The mean nearest-neighbour distance, lattice thermal conductivity at 300 K and formation energy of 14 crystals that contain magnesium were calculated with PET-OMat-S+D3(BJ), using UPET 0.3.1, and are collected in the table.

```
crystal             mean nearest-neighbour distance (Å)  lattice thermal conductivity at 300 K (W/(m K))  formation energy (eV/atom)
MgSe (wurtzite)                                  2.5599                                             16.3                      −1.228
MgZn2S3 (R3m)                                    2.3455                                             15.6                      −1.071
MgZn3SeS3 (R3m)                                  2.3669                                             14.3                      −0.957
MgZn2Se2S (Imm2)                                 2.4196                                             11.1                      −0.915
MgZn2Te2Se (I-4m2)                               2.5855                                              7.1                      −0.582
Mg3TeSe2 (I-4m2)                                 2.6072                                              7.0                      −1.071
Mg2TeSe (I-42d)                                  2.6219                                              6.6                      −1.008
BaMg2P2 (P-3m1)                                  2.7360                                              6.4                      −0.949
MgZn2TeSe2 (P3m1)                                2.5160                                              6.1                      −0.660
KMgSb (P4/nmm)                                   3.1285                                              3.7                      −0.588
MgCu2GeTe4 (I-42m)                               2.5908                                              3.7                      −0.198
RbMgSb (P4/nmm)                                  3.1715                                              3.3                      −0.570
Mg2PI (R-3m)                                     2.7140                                              2.6                      −0.895
Mg3PbSe4 (P-43m)                                 2.6284                                              0.8                      −0.944
```

In most cases, the mean nearest-neighbour distance is smaller where the lattice thermal conductivity at 300 K is higher. Mg3TeSe2 and MgZn2TeSe2 depart from this tendency. Mg3TeSe2 has the higher lattice thermal conductivity at 300 K (7.0 W/(m K) against 6.1 W/(m K)), yet its mean nearest-neighbour distance (2.6072 Å) is larger than that of MgZn2TeSe2 (2.5160 Å).

KMgSb and Mg3PbSe4 do not follow the tendency either. The lattice thermal conductivity at 300 K of KMgSb (3.7 W/(m K)) is higher than that of Mg3PbSe4 (0.8 W/(m K)), and the mean nearest-neighbour distance of KMgSb (3.1285 Å) is nevertheless larger than that of Mg3PbSe4 (2.6284 Å). Separating the 3 crystals that contain sulfur from the others gives mean lattice thermal conductivity at 300 K values of 13.7 W/(m K) and 5.8 W/(m K), respectively. The lowest lattice thermal conductivity at 300 K in the table is that of Mg3PbSe4 (0.8 W/(m K)), and the highest lattice thermal conductivity at 300 K is that of MgSe (16.3 W/(m K)).